# Exercise on crystals of space group P6_3/mmc that contain sulfur: mean nearest-neighbour distance and density

For this exercise we calculated the mean nearest-neighbour distance and density of 6 crystals of space group P6_3/mmc that contain sulfur with CHGNet 0.3.0, using the chgnet package, and collected the results in the table. The mean atomic mass in the table is not a result of the calculations. It follows from the formula alone.

```
crystal  mean nearest-neighbour distance (Å)  density (g/cm³)  mean atomic mass (u)
Na2S                                    2.87             2.11                 26.01
NaS                                     2.54             1.98                 27.52
LiNbS2                                  2.52             4.29                 40.99
NaNbS2                                  2.59             4.14                 45.00
AlAgS2                                  2.40             4.14                 49.74
Ta4MnS8                                 2.48             6.96                 79.63
```

In most cases, the crystal with the larger mean nearest-neighbour distance has the lower mean atomic mass. NaNbS2 and NaS go against this. The mean nearest-neighbour distance is larger for NaNbS2 (2.59 Å) than for NaS (2.54 Å), whereas the mean atomic mass of NaNbS2, 45.00 u, is higher than that of NaS, 27.52 u.